Calculations with vdW-DF-cx in SIESTA 5.4.2 gave the formation energy and mean nearest-neighbour distance of 9 crystals that contain nickel, which the table reports.

```
crystal      structure  formation energy (eV/atom)  mean nearest-neighbour distance (Å)
CaNi2      cubic Laves                     -0.1441                               2.6395
CoNiRu            P3m1                      0.1550                               2.4937
Ni2Ru3          P4/mmm                      0.1655                               2.5718
Zn3In2Ni3         Pmm2                     -0.0355                               2.5471
Na2NiO2         P2_1/m                     -1.2724                               2.0619
NiPtGe2         P2_1/m                     -0.3425                               2.4146
Na2NiO2         Cmc2_1                     -1.3042                               2.0683
FeNiPdPt          Pmmm                     -0.1170                               2.6266
NiRuSi2           P2_1                     -0.6184                               2.3849
```

- Crystals with a larger mean nearest-neighbour distance tend to have a higher formation energy.
- The tendency does not hold for CaNi2 compared with CoNiRu. Although the mean nearest-neighbour distance of CaNi2 is larger, at 2.6395 Å against 2.4937 Å, its formation energy of -0.1441 eV/atom is lower than the 0.1550 eV/atom of CoNiRu.
- Of all entries, CaNi2 has the largest mean nearest-neighbour distance (2.6395 Å) and Na2NiO2 (P2_1/m) the smallest mean nearest-neighbour distance (2.0619 Å).